This table covers 7 crystals of two elements. Its columns give the density, net spin moment per atom and band gap. The numbers come from PBEsol+U calculations run in the unnamed plane-wave code.

| crystal | structure | density (g/cm³) | net moment per atom (μB) | band gap (eV) |
|---|---|---|---|---|
| MnS | R-3m | 4.1 | 0.00 | 2.2 |
| MnSe | rock salt | 5.5 | 0.00 | 1.4 |
| MnTe | R-3m | 6.0 | 0.00 | 0.2 |
| PrO2 | fluorite | 7.1 | 0.33 | 0.0 |
| GdRu3 | Cu3Au type | 11.9 | 1.58 | 0.0 |
| GdPt3 | Cu3Au type | 18.0 | 1.76 | 0.0 |
| GdIr3 | Cu3Au type | 18.7 | 1.74 | 0.0 |

Now compare the density with the net spin moment per atom. Crystals with a higher density mostly have a larger net spin moment per atom as well. This is a tendency, not a strict rule. Here is one exception. The density of GdIr3 is 18.7 g/cm³, and that of GdPt3 is 18.0 g/cm³. So GdIr3 has the higher density. But the net spin moment per atom of GdIr3 is smaller: 1.74 μB, compared with 1.76 μB for GdPt3.